**Calculated minimum direct gaps for crystals that contain nitrogen**

Logged here are 12 crystals that contain nitrogen with their minimum direct gaps, computed at the PW91 level using FLEUR MaX-R8.1. These runs used structures relaxed previously with PBEsol. Unlike the other columns, the mean atomic mass is not a computed quantity but follows from the formula.

```
crystal,minimum direct gap (eV),mean atomic mass (u)
ScGaIn2N4 (Cm),1.0,50.0
ScAlIn2N4 (R3m),1.7,44.7
Sc3In2N5 (Immm),1.2,43.5
Sc2InN3 (C2/m),1.3,41.1
Sc5In2N7 (C2/m),0.9,39.5
ScAlInN3 (Imm2),2.1,38.1
Sc4InN5 (C2/m),1.4,36.5
ScGaN2 (P-4m2),2.8,35.7
ZnSiN2 (R3m),0.8,30.4
ScAlN2 (P4/mmm),0.7,25.0
ScAlN2 (C2/m),1.3,25.0
CaLi4N2 (I4_1/amd),1.6,13.7
```

Mean atomic mass and minimum direct gap do not appear to be connected in any clear way across these crystals. The minimum direct gap is largest for ScGaN2 (2.8 eV) and smallest for ScAlN2 (P4/mmm) (0.7 eV).